## Distance to the site's neighbours, maximum gap near the Fermi level and change in volume per atom in a set of phosphorus-doped crystals

The table gives calculated distance to the site's neighbours, maximum gap near the Fermi level and change in volume per atom for 12 phosphorus-doped crystals. The calculations were done in VASP at the PBE+D3(BJ) level.

```
crystal     crystal structure                     defect  mean distance to neighbours (Å)  max. gap near the Fermi level (eV)  change in volume (%)
Sb4Te3Se3                  P1  P-doped, cell of 30 atoms                            2.869                                0.24                 −2.85
BiSb3Te6                  R3m  P-doped, cell of 30 atoms                            2.657                                0.20                 −2.35
MoSe2                P6_3/mmc  P-doped, cell of 24 atoms                            2.405                                0.34                 −1.62
W3MoSe8                  Pmm2  P-doped, cell of 24 atoms                            2.411                                0.45                 −1.33
Ga4Se3S                  P3m1  P-doped, cell of 32 atoms                            2.313                                0.53                 −1.32
MoSeS                   P-6m2  P-doped, cell of 36 atoms                            2.408                                0.24                 −1.13
ZrHf3Se4S4               P3m1  P-doped, cell of 36 atoms                            2.523                                0.38                 −1.09
Al4TeSeS2                P3m1  P-doped, cell of 32 atoms                            2.336                                0.63                 −0.91
WMoTeS3                  P3m1  P-doped, cell of 24 atoms                            2.444                                0.35                 −0.86
W2SeS3                   P3m1  P-doped, cell of 24 atoms                            2.425                                0.65                 −0.77
WSeS                   P6_3mc  P-doped, cell of 24 atoms                            2.412                                0.51                 −0.69
Al4SeS3                  P3m1  P-doped, cell of 32 atoms                            2.286                                0.60                 −0.38
```

The maximum gap near the Fermi level ranges from 0.20 eV for P-doped BiSb3Te6 up to 0.65 eV for P-doped W2SeS3. Crystals with a larger change in volume per atom mostly also have a larger maximum gap near the Fermi level. This does not hold for P-doped WMoTeS3 and P-doped Ga4Se3S, though: the change in volume per atom of P-doped WMoTeS3 is larger (−0.86 % compared with −1.32 %), yet its maximum gap near the Fermi level is smaller than that of P-doped Ga4Se3S (0.35 eV compared with 0.53 eV). On average, the maximum gap near the Fermi level is 0.49 eV for the 8 crystals that contain sulfur and 0.31 eV for the rest.